Minimum direct gap, effective hole mass and effective electron mass of crystals of space group P-42_1m

For 8 crystals of space group P-42_1m, the minimum direct gap, effective hole mass and effective electron mass were calculated with PBEsol, using VASP 6.6.1. The results are given in the following table.

| crystal | minimum direct gap (eV) | hole mass (mₑ) | electron mass (mₑ) |
|---|---|---|---|
| TiSiO4 | 1.5 | 1.8 | 2.08 |
| VAlO4 | 1.1 | 2.7 | 1.44 |
| MgTa2O6 | 3.3 | 2.2 | 1.24 |
| TiAg4Se2S2 | 1.5 | 1.4 | 1.01 |
| Ba2MgGe2O7 | 3.7 | 6.7 | 0.40 |
| Ba2ZnGe2O7 | 3.2 | 3.1 | 0.37 |
| Ba2CdGe2O7 | 3.0 | 2.9 | 0.37 |
| BaSe3 | 1.0 | 0.7 | 0.36 |

The largest effective hole mass in the table was found for Ba2MgGe2O7 (6.7 mₑ), the smallest for BaSe3 (0.7 mₑ). On the whole, the minimum direct gap increased with the effective hole mass, so that crystals with a larger effective hole mass mostly had a larger minimum direct gap. An exception to this tendency was Ba2CdGe2O7: its effective hole mass was larger than that of MgTa2O6 (2.9 mₑ against 2.2 mₑ), yet its minimum direct gap was smaller (3.0 eV against 3.3 eV). Averaged over the 3 crystals that contain germanium, the effective hole mass was 4.2 mₑ, compared with 1.8 mₑ for the remaining crystals.